The table lists 7 crystals of space group Pmm2 with their lattice parameter c and formation energy, calculated with r2SCAN-L in VASP 6.6.1.

```
crystal,c (Å),formation energy (eV/atom)
TaNbCN,5.204,-0.80
TiTaCN,5.185,-0.79
TaMoCN,5.084,-0.74
TaWCN,5.089,-0.72
TiAlCu6,4.549,-0.10
Co6NiPd,4.357,0.04
Co6PdRu,4.528,0.14
```

Of all entries, the lattice parameter c is largest for TaNbCN, at 5.204 Å, and smallest for Co6NiPd, at 4.357 Å. A larger lattice parameter c tends to go with a lower formation energy, though not in every case. Against the tendency, the formation energy of TaWCN is higher than that of TaMoCN (-0.72 eV/atom against -0.74 eV/atom), although TaWCN has the larger lattice parameter c (5.089 Å against 5.084 Å). The 4 crystals that contain tantalum have a mean lattice parameter c of 5.140 Å, the others one of 4.478 Å.